For 6 crystals of three elements, the effective electron mass and effective hole mass were calculated with GLLB-SC in GPAW 26.7.0. The results follow. Relaxation of the structures was done separately, with PBE, before the present calculations. The mean atomic mass is not a computed result. It follows from the chemical formula.

| crystal | electron mass (mₑ) | hole mass (mₑ) | mean atomic mass (u) |
|---|---|---|---|
| AlGaO3 (C2/m) | 0.38 | 5.125 | 28.94 |
| PbBrCl (Cmmm) | 0.39 | 1.156 | 107.52 |
| Tl3BrF2 (P-6m2) | 0.50 | 0.529 | 121.84 |
| ZnGeN2 (Pna2_1) | 0.18 | 0.460 | 41.51 |
| Zn3CdSe4 (Pmm2) | 0.11 | 0.258 | 78.05 |
| Zn3Te2S (I-4m2) | 0.12 | 0.246 | 80.57 |

A larger effective electron mass generally goes with a larger effective hole mass. Tl3BrF2 and AlGaO3 depart from this. Tl3BrF2 has the larger effective electron mass (0.50 mₑ against 0.38 mₑ), yet its effective hole mass is smaller (0.529 mₑ against 5.125 mₑ). Dividing the table by whether the crystals contain zinc gives 3 crystals with a mean effective electron mass of 0.14 mₑ and a remainder with a mean of 0.42 mₑ. The effective electron mass ranges from 0.11 mₑ for Zn3CdSe4 to 0.50 mₑ for Tl3BrF2.